Calculated maximum atomic spin moment and gap between filled and empty levels for point defects in crystals that contain selenium

The table lists the maximum atomic spin moment and gap between filled and empty levels of 8 point defects in crystals that contain selenium, calculated with r2SCAN in the unnamed plane-wave code.

<table>
<tr><th>crystal</th><th>crystal structure</th><th>defect</th><th>max. spin moment of an atom (μB)</th><th>gap between filled and empty levels (eV)</th></tr>
<tr><td>InCuSe2</td><td>I-42d</td><td>Ru-doped, cell of 32 atoms</td><td>0.86</td><td>0.000</td></tr>
<tr><td>MgSe</td><td>R3m</td><td>P-doped, cell of 24 atoms</td><td>0.46</td><td>0.000</td></tr>
<tr><td>ZrSe2</td><td>P2_1/c</td><td>6.25% Nb</td><td>0.65</td><td>0.352</td></tr>
<tr><td>PtSn3SeS7</td><td>R3m</td><td>As-doped, cell of 48 atoms</td><td>0.33</td><td>0.405</td></tr>
<tr><td>CdSe</td><td>wurtzite</td><td>Pd-doped, cell of 36 atoms</td><td>0.87</td><td>0.000</td></tr>
<tr><td>Mg2Cd3Se4S</td><td>Imm2</td><td>Cd vacancy (next to 1 S and 3 Se), cell of 29 atoms</td><td>0.34</td><td>0.000</td></tr>
<tr><td>MoSe2</td><td>–</td><td>12.5% P, sheet</td><td>0.23</td><td>0.144</td></tr>
<tr><td>ZnSe</td><td>zinc blende</td><td>close pair of Fe dopants, cell of 54 atoms</td><td>3.44</td><td>0.688</td></tr>
</table>

No consistent trend links the maximum atomic spin moment to the gap between filled and empty levels across these crystals.